Computed values for crystals of space group Cm: volume per atom and formation energy

For 12 crystals of space group Cm, the volume per atom and formation energy were calculated with PBE using VASP 6.6.1. The values are given below. The mean atomic mass is not a calculated result. It follows directly from the formula.

| crystal | volume per atom (Å³) | formation energy (eV/atom) | mean atomic mass (u) |
|---|---|---|---|
| Bi3Sb | 35.7 | 0.01 | 187 |
| In5Sb2As3 | 32.3 | -0.18 | 104 |
| Ga2InAs3 | 25.7 | -0.28 | 80 |
| Er4MnS7 | 21.5 | -2.08 | 79 |
| GaInAsN | 19.4 | 0.08 | 68 |
| Ga4In2AsN5 | 14.9 | -0.10 | 54 |
| BeCd3O4 | 14.0 | -1.27 | 51 |
| Al18Co5Ni3 | 13.9 | -0.48 | 37 |
| CoNi2IrSi8 | 13.8 | -0.44 | 49 |
| CaZn3O4 | 13.7 | -1.75 | 38 |
| Ti3VO8 | 12.1 | -2.87 | 27 |
| Zr4HfTaNbN7 | 11.7 | -1.54 | 65 |

Which crystal has the largest volume per atom? It is Bi3Sb, at 35.7 Å³. The smallest belongs to Zr4HfTaNbN7, at 11.7 Å³. A rough rule holds in this set. A higher mean atomic mass tends to come with a larger volume per atom. Treat it as a tendency only. Here is a case that breaks the rule. Zr4HfTaNbN7 has a mean atomic mass of 65 u, Al18Co5Ni3 one of 37 u. So the mean atomic mass is higher for Zr4HfTaNbN7. Its volume per atom is 11.7 Å³, though, and that is smaller than 13.9 Å³ for Al18Co5Ni3. The mean volume per atom is 13.3 Å³ for the 3 crystals that contain oxygen. It is 21.0 Å³ for the others in the table.

Calculations of this kind do not tell us whether all of these crystals can be made. Some exist only on paper.